The 15 crystals that contain oxygen in the table below were calculated with r2SCAN+D3(BJ) in the unnamed plane-wave code, and for each we give the effective electron mass and refractive index.

| crystal | structure | electron mass (mₑ) | long-wavelength refractive index |
|---|---|---|---|
| NaLiTa2O6 | R3 | 2.517 | 1.93 |
| La2MgHfO6 | R-3 | 2.464 | 2.10 |
| NaTaO2 | P6_3/mmc | 1.147 | 2.64 |
| Ba2SrCaNb2O9 | P-3m1 | 0.902 | 2.05 |
| BaSrCa2Nb2O9 | P-3m1 | 0.820 | 1.93 |
| BaSr2O3 | Cmcm | 0.738 | 1.97 |
| HfGeO4 | P6_3mc | 0.688 | 1.49 |
| CuScO2 | R-3m | 0.676 | 2.35 |
| AlGaAg2O4 | P-3m1 | 0.613 | 2.33 |
| LaLuO3 | P-6m2 | 0.531 | 1.86 |
| BaBiAsO6 | P312 | 0.505 | 1.95 |
| GaCuO2 | P6_3/mmc | 0.493 | 2.34 |
| HfGeO4 | I4_1/amd | 0.472 | 2.00 |
| GeO2 | P6_222 | 0.397 | 1.61 |
| SnSiO4 | Cmmm | 0.302 | 1.93 |

The effective electron mass is largest for NaLiTa2O6 (2.517 mₑ) and smallest for SnSiO4 (0.302 mₑ). We find no clear relation between the refractive index and the effective electron mass in this table. NaLiTa2O6 (1.93) and BaBiAsO6 (1.95) match closely in refractive index. Their effective electron mass, however, is 2.517 mₑ and 0.505 mₑ, respectively.